Crystals of the Cu3Au type: calculated formation energy and mean nearest-neighbour distance

Here are the formation energy and mean nearest-neighbour distance I calculated for 8 crystals of the Cu3Au type, using LAK as implemented in VASP 6.6.1.

```
crystal  formation energy (eV/atom)  mean nearest-neighbour distance (Å)
Al3Pb                          0.50                                3.113
Cu3Au                         -0.04                                2.696
Cu3Pd                         -0.10                                2.657
FeNi3                         -0.13                                2.532
Cu3Pt                         -0.20                                2.651
Ni3Si                         -0.32                                2.482
Pt3Sn                         -0.35                                2.884
InPt3                         -0.44                                2.886
```

The mean nearest-neighbour distance and the formation energy do not seem to be connected in any obvious way here. The mean nearest-neighbour distance ranges from 2.482 Å for Ni3Si up to 3.113 Å for Al3Pb.